Calculated values of density of states near the Fermi level, maximum shift of a host atom and defect formation energy are reported here for 6 point defects in crystals that contain germanium. All calculations used PBEsol as implemented in GPAW.

| crystal | crystal structure | defect | DOS within 0.4 eV of the Fermi level (states/eV per atom) | max. shift of a host atom (Å) | defect formation energy (eV) |
|---|---|---|---|---|---|
| Si2GeC | P1 | C-on-Si antisite (site 4 of 6), cell of 36 atoms | 0.085 | 0.4 | 3.0 |
| Si2Ge3Sn | P3m1 | Si-on-Ge antisite (next to 4 Si), cell of 24 atoms | 0.101 | 0.0 | 0.0 |
| Si3GeSn2C4 | R3m | Sn-on-Si antisite (next to 3 C), cell of 30 atoms | 0.117 | 0.2 | 0.3 |
| Si2Ge5Sn | P3m1 | Sn-on-Ge antisite (next to 4 Si), cell of 32 atoms | 0.101 | 0.1 | 0.3 |
| Ge | diamond | H interstitial, cell of 33 atoms | 0.131 | 0.5 | 1.5 |
| Si3Ge2C | P3m1 | C-on-Ge antisite (site 2 of 2), cell of 24 atoms | 0.138 | 0.3 | 0.4 |

Maximum shift of a host atom and defect formation energy tend to move together here. Crystals with a larger maximum shift of a host atom mostly show a higher defect formation energy. The H interstitial in Ge and the C-on-Si antisite in Si2GeC do not follow this tendency. The H interstitial in Ge has the larger maximum shift of a host atom (0.5 Å against 0.4 Å), but its defect formation energy is lower (1.5 eV against 3.0 eV). The C-on-Si antisite in Si2GeC has the highest defect formation energy, at 3.0 eV. The Si-on-Ge antisite in Si2Ge3Sn has the lowest, at 0.0 eV.